The table below lists the substitution energy and distance to the site's neighbours of 7 point defects in crystals that contain germanium, all calculated with r2SCAN in the unnamed code.

| crystal | crystal structure | defect | substitution energy (eV) | mean distance to neighbours (Å) |
|---|---|---|---|---|
| Ge3SnTe3Se | Pm | Cu-doped, cell of 32 atoms | 0.6 | 3.0514 |
| Si5Ge6Pb | P3m1 | As-doped, cell of 36 atoms | −0.1 | 2.6033 |
| Si3Ge3SnC | Pmm2 | N-doped, cell of 32 atoms | −1.5 | 2.1535 |
| Ca3GeO | Pm-3m | S-doped, cell of 40 atoms | 3.7 | 2.5480 |
| Ge2Sn3 | Cm | In-doped, cell of 30 atoms | −0.1 | 3.1443 |
| WMoSi2Ge2 | Amm2 | Zr-doped, cell of 36 atoms | −0.2 | 2.7205 |
| Fe3Ge | Cu3Au type | Co-doped, cell of 32 atoms | 0.1 | 2.5856 |

In this table the substitution energy and the distance to the site's neighbours show no clear relation to each other. For the 3 crystals that contain silicon, the mean substitution energy is −0.6 eV. The rest of the table averages 1.1 eV.